**Maximum gap near the Fermi level and maximum atomic spin moment for a set of point defects in crystals that contain oxygen: calculated values**

The following table contains 9 point defects in crystals that contain oxygen. For each, the maximum gap near the Fermi level and maximum atomic spin moment were computed with PBE in GPAW. The atomic positions and cell parameters were fixed at the result of a preceding relaxation with PBEsol.

```
crystal     crystal structure                                                                 defect  max. gap near the Fermi level (eV)  max. spin moment of an atom (μB)
Mg2SiO4                spinel                                                                 25% Ga                                4.53                             0.093
HfTiO4                 P2_1/m                                       F interstitial, cell of 25 atoms                                3.27                             0.124
AlGaO3                    R-3                                      Al interstitial, cell of 41 atoms                                2.63                             0.185
Li3Al2GaO6               C2/m                                             Pb-doped, cell of 36 atoms                                2.28                             0.229
CaMgZnO3                 P3m1                                           Zn vacancy, cell of 23 atoms                                2.18                             0.267
TiSi2O6                  C222                                                                16.7% N                                2.54                             0.279
TiO2                 I4_1/amd  Ti vacancy, +2.4% biaxial strain in the (001) plane, cell of 23 atoms                                1.98                             0.364
SiO2                 P4_12_12                                           Si vacancy, cell of 23 atoms                                3.86                             0.565
ZrHfO4                 I4_1/a                                             Ta-doped, cell of 24 atoms                                3.93                             0.617
```

At the two ends of the range in maximum atomic spin moment are Mg2SiO4 with 25% Ga, with 0.093 μB, and Ta-doped ZrHfO4, with 0.617 μB. No clear relation between the maximum gap near the Fermi level and the maximum atomic spin moment can be seen in this table.